This table collects calculated volume per atom, density and minimum direct gap for 13 crystals that contain titanium. The method throughout is revPBE, and the program is SIESTA.

| crystal | structure | volume per atom (Å³) | density (g/cm³) | minimum direct gap (eV) |
|---|---|---|---|---|
| BaTiO3 | cubic perovskite | 13.3 | 5.821 | 1.9 |
| HfTiO4 | I-4m2 | 13.2 | 6.096 | 2.4 |
| ZrTiPb2O6 | Fm-3m | 13.8 | 7.827 | 2.4 |
| Ba2ZrTiO6 | Fm-3m | 14.3 | 5.925 | 2.2 |
| TiO2 | Pnma | 17.1 | 2.582 | 3.2 |
| Ti2SiPb3O9 | P4/mmm | 12.1 | 8.136 | 1.2 |
| TiO2 | P4_2/mnm | 10.8 | 4.081 | 1.8 |
| MgTiO3 | R-3 | 10.8 | 3.682 | 3.6 |
| Ti2SnPb3O9 | P4/mmm | 13.3 | 8.134 | 1.8 |
| Ba2TiPbO6 | Fm-3m | 15.1 | 6.888 | 0.9 |
| TiO2 | Pbcn | 10.7 | 4.146 | 2.6 |
| Ba2SrTi3O9 | P4mm | 13.4 | 5.373 | 2.4 |
| TiO2 | P3_121 | 20.3 | 2.179 | 3.4 |

Broadly, the density moves against the minimum direct gap: a larger minimum direct gap mostly goes with a lower density. One exception is HfTiO4. Its minimum direct gap is larger than that of TiO2 (P4_2/mnm) (2.4 eV against 1.8 eV), yet its density is higher (6.096 g/cm³ against 4.081 g/cm³). ZrTiPb2O6 and BaTiO3 likewise go against the tendency. Of the two, ZrTiPb2O6 has the larger minimum direct gap (2.4 eV, compared with 1.9 eV for BaTiO3), and still its density of 7.827 g/cm³ is higher than the 5.821 g/cm³ of BaTiO3. For the 4 crystals that contain lead, the mean density comes to 7.746 g/cm³. The remaining crystals give a mean of 4.432 g/cm³.